Listed below are 17 crystals that contain lithium with their minimum optical phonon frequency, maximum zone-centre phonon frequency without LO shift and mean nearest-neighbour distance, as obtained from PET-OMat-S calculations in UPET.

```json
[
  {"crystal": "Li2NbBiO6 (R3)", "min. optical phonon at Γ (cm⁻¹)": 142.6, "max. phonon at Γ, no LO shift (cm⁻¹)": 730.81, "mean nearest-neighbour distance (Å)": 1.9910},
  {"crystal": "Li6ScPb (R-3m)", "min. optical phonon at Γ (cm⁻¹)": 45.9, "max. phonon at Γ, no LO shift (cm⁻¹)": 344.28, "mean nearest-neighbour distance (Å)": 2.7968},
  {"crystal": "LiCuPbN2 (P-4m2)", "min. optical phonon at Γ (cm⁻¹)": -36.0, "max. phonon at Γ, no LO shift (cm⁻¹)": 446.89, "mean nearest-neighbour distance (Å)": 2.2146},
  {"crystal": "Li2TaAsO6 (R3)", "min. optical phonon at Γ (cm⁻¹)": 183.0, "max. phonon at Γ, no LO shift (cm⁻¹)": 843.49, "mean nearest-neighbour distance (Å)": 1.8979},
  {"crystal": "LiAgSi2B2 (P-3m1)", "min. optical phonon at Γ (cm⁻¹)": -66.9, "max. phonon at Γ, no LO shift (cm⁻¹)": 774.83, "mean nearest-neighbour distance (Å)": 2.2548},
  {"crystal": "Li3Fe3Se4 (Cm)", "min. optical phonon at Γ (cm⁻¹)": 51.4, "max. phonon at Γ, no LO shift (cm⁻¹)": 376.97, "mean nearest-neighbour distance (Å)": 2.4985},
  {"crystal": "Li3Sb (Fm-3m)", "min. optical phonon at Γ (cm⁻¹)": 160.7, "max. phonon at Γ, no LO shift (cm⁻¹)": 332.60, "mean nearest-neighbour distance (Å)": 2.8367},
  {"crystal": "LiCuPO4 (R-3)", "min. optical phonon at Γ (cm⁻¹)": -140.2, "max. phonon at Γ, no LO shift (cm⁻¹)": 1146.55, "mean nearest-neighbour distance (Å)": 1.6673},
  {"crystal": "LiGaO2 (P4/mmm)", "min. optical phonon at Γ (cm⁻¹)": -91.1, "max. phonon at Γ, no LO shift (cm⁻¹)": 658.13, "mean nearest-neighbour distance (Å)": 1.9223},
  {"crystal": "LiYGe (P6_3mc)", "min. optical phonon at Γ (cm⁻¹)": 60.0, "max. phonon at Γ, no LO shift (cm⁻¹)": 449.17, "mean nearest-neighbour distance (Å)": 2.7182},
  {"crystal": "LiMgAgTe2 (C2/m)", "min. optical phonon at Γ (cm⁻¹)": -39.1, "max. phonon at Γ, no LO shift (cm⁻¹)": 281.48, "mean nearest-neighbour distance (Å)": 2.8980},
  {"crystal": "Li2CoCl4 (Cmmm)", "min. optical phonon at Γ (cm⁻¹)": 101.7, "max. phonon at Γ, no LO shift (cm⁻¹)": 329.77, "mean nearest-neighbour distance (Å)": 2.4840},
  {"crystal": "Li6AsN (P-6m2)", "min. optical phonon at Γ (cm⁻¹)": -119.1, "max. phonon at Γ, no LO shift (cm⁻¹)": 587.34, "mean nearest-neighbour distance (Å)": 2.2089},
  {"crystal": "Li2PtCl6 (Fm-3m)", "min. optical phonon at Γ (cm⁻¹)": -188.5, "max. phonon at Γ, no LO shift (cm⁻¹)": 347.57, "mean nearest-neighbour distance (Å)": 2.5632},
  {"crystal": "LiY2MgNi (Cmmm)", "min. optical phonon at Γ (cm⁻¹)": 58.3, "max. phonon at Γ, no LO shift (cm⁻¹)": 377.16, "mean nearest-neighbour distance (Å)": 2.7947},
  {"crystal": "NaLiTe2 (P6_3/mmc)", "min. optical phonon at Γ (cm⁻¹)": -29.7, "max. phonon at Γ, no LO shift (cm⁻¹)": 180.41, "mean nearest-neighbour distance (Å)": 2.9841},
  {"crystal": "CsLiPb2Cl6 (P4/mmm)", "min. optical phonon at Γ (cm⁻¹)": -179.5, "max. phonon at Γ, no LO shift (cm⁻¹)": 249.18, "mean nearest-neighbour distance (Å)": 3.0534}
]
```

Between maximum zone-centre phonon frequency without LO shift and minimum optical phonon frequency there is no evident correlation here. Although Li6ScPb and Li2PtCl6 are close in maximum zone-centre phonon frequency without LO shift, at 344.28 cm⁻¹ and 347.57 cm⁻¹, they differ clearly in minimum optical phonon frequency, at 45.9 cm⁻¹ and -188.5 cm⁻¹. Of all entries, Li2TaAsO6 has the highest minimum optical phonon frequency, 183.0 cm⁻¹, and Li2PtCl6 the lowest minimum optical phonon frequency, -188.5 cm⁻¹.

Negative phonon frequencies in the table correspond to imaginary modes, and these indicate instability of the structure in this form.